### Band gaps for a set of crystals of space group P2_1/c

For 8 crystals of space group P2_1/c, the band gaps were calculated with PBE+D4, using VASP, and the results are collected in the following table. Before the values were computed, the structures were relaxed with PBE+D3(BJ). The column of mean atomic masses was derived from the formulas, not from the calculations.

```
crystal  band gap (eV)  mean atomic mass (u)
AgF2              0.00                 48.62
CuTe2Cl           0.50                 88.55
AuTeI             0.83                150.49
SbTeI             0.84                125.42
As2Se3            0.87                 77.35
InTeI             0.94                123.11
BiTeI             1.09                154.49
P2Se3             1.35                 59.77
```

The mean atomic mass and the band gap appear to vary independently of each other in this set. The largest band gap in the table is found for P2Se3, at 1.35 eV, and the smallest band gap for AgF2, at 0.00 eV.